**Comparing crystals that contain scandium by effective hole mass, effective electron mass, volume per atom and band gap**

Below you will find 11 crystals that contain scandium. Their effective hole mass, effective electron mass, volume per atom and band gap were calculated with LDA, and SIESTA was the program used.

\begin{tabular}{lrrrrr}
\hline
crystal & structure & hole mass (mₑ) & electron mass (mₑ) & volume per atom (Å³) & band gap (eV) \\
\hline
Y3Sc2Al3N8 & Cm & 0.7 & 0.67 & 11.84 & 1.174 \\
ScBN2 & R3m & 2.5 & 1.27 & 9.57 & 2.430 \\
YScAlInN4 & Pmm2 & 0.6 & 0.69 & 11.62 & 1.256 \\
ScAl2GaN4 & Cm & 2.2 & 0.31 & 11.37 & 3.261 \\
ScAl5N6 & P3m1 & 1.4 & 0.93 & 10.80 & 2.975 \\
YSc2GaN4 & P1 & 0.4 & 0.27 & 11.53 & 0.528 \\
Y3Sc2In3N8 & Cm & 0.5 & 0.36 & 12.68 & 1.046 \\
Sc4InN5 & C2/m & 0.5 & 0.41 & 11.21 & 0.627 \\
Sc2ZnSnN4 & Pm & 1.6 & 0.20 & 13.54 & 0.931 \\
YScIn2N4 & Pmm2 & 0.7 & 0.25 & 12.46 & 1.468 \\
ScInSi2O7 & C2 & 2.2 & 0.54 & 11.45 & 3.577 \\
\hline
\end{tabular}

A quick scan shows that the volume per atom ranges from 9.57 Å³ for ScBN2 up to 13.54 Å³ for Sc2ZnSnN4. As a general pattern, the volume per atom tends to be smaller where the effective electron mass is larger. Some crystals may not follow it. Exceptions do occur, such as Y3Sc2Al3N8 compared with ScAl2GaN4. With 0.67 mₑ against 0.31 mₑ, Y3Sc2Al3N8 has the larger effective electron mass, but its volume per atom (11.84 Å³) is larger than that of ScAl2GaN4 (11.37 Å³). Whether all of these crystals can be made is not something these calculations show. Some of them exist only on paper.